The elastic constant C13 and lattice parameter a of 15 crystals of space group I-4 that contain oxygen are tabulated below. I obtained them from calculations with MACE-MPA-0+D3(BJ), carried out in MACE 0.3.16.

| crystal | C13 (GPa) | a (Å) |
|---|---|---|
| Hf2SiGeO8 | 146.92 | 4.8170 |
| LuTaSi2O8 | 145.88 | 4.7314 |
| SiGeSn2O8 | 145.13 | 4.7815 |
| Zr2HfSiO8 | 129.11 | 4.9772 |
| HfGe2SnO8 | 128.26 | 4.8674 |
| ErYV2O8 | 97.46 | 5.0561 |
| Zr2HfSnO8 | 94.62 | 5.1156 |
| CsLaAu4O8 | 80.45 | 6.4127 |
| Mg4NbAlO8 | 72.90 | 7.1922 |
| NaLaAu4O8 | 58.12 | 6.1246 |
| Sc2TaNbO8 | 56.64 | 5.0065 |
| SiGeO4 | 22.21 | 4.9750 |
| Al4As3PO16 | 15.66 | 7.1745 |
| Al2AsPO8 | 14.39 | 7.1395 |
| Al4AsP3O16 | 13.69 | 7.0864 |

The elastic constant C13 ranges from 13.69 GPa for Al4AsP3O16 to 146.92 GPa for Hf2SiGeO8. I see a tendency for the elastic constant C13 to run against the lattice parameter a: where the lattice parameter a is larger, the elastic constant C13 is mostly lower. Not every crystal fits. Compared with SiGeO4, Zr2HfSnO8 has a larger lattice parameter a (5.1156 Å versus 4.9750 Å) but a higher elastic constant C13 (94.62 GPa versus 22.21 GPa).